Table of bulk modulus, elastic constant C13 and minimum optical phonon frequency for crystals that contain cobalt

I ran PET-OMat-S calculations in UPET for 7 crystals that contain cobalt. The table gives their bulk modulus, elastic constant C13 and minimum optical phonon frequency.

```
crystal,structure,bulk modulus (GPa),C13 (GPa),min. optical phonon at Γ (cm⁻¹)
GaCo2NiN,P4/mmm,196,128.04,85
Al2Co5Pt,R-3m,186,105.62,95
Co6SiGe2,P-6,181,114.55,86
Co8NiRu,P3m1,178,91.24,46
Co4SiGe3,R3,163,97.94,141
InCoNi,P6_3/mmc,135,46.78,-79
Al3Co,R-3m,103,60.22,116
```

- For bulk modulus, GaCo2NiN is at the top with 196 GPa. Al3Co is at the bottom with 103 GPa.
- Crystals with a higher elastic constant C13 mostly have a higher bulk modulus as well. It is a tendency, not a strict rule.
- Compare Co6SiGe2 with Al2Co5Pt. Co6SiGe2 has the higher elastic constant C13 of the two, 114.55 GPa against 105.62 GPa. Its bulk modulus is still lower, 181 GPa against 186 GPa.

A phonon frequency below zero in the table is really an imaginary frequency. That means the structure would not stay in this form.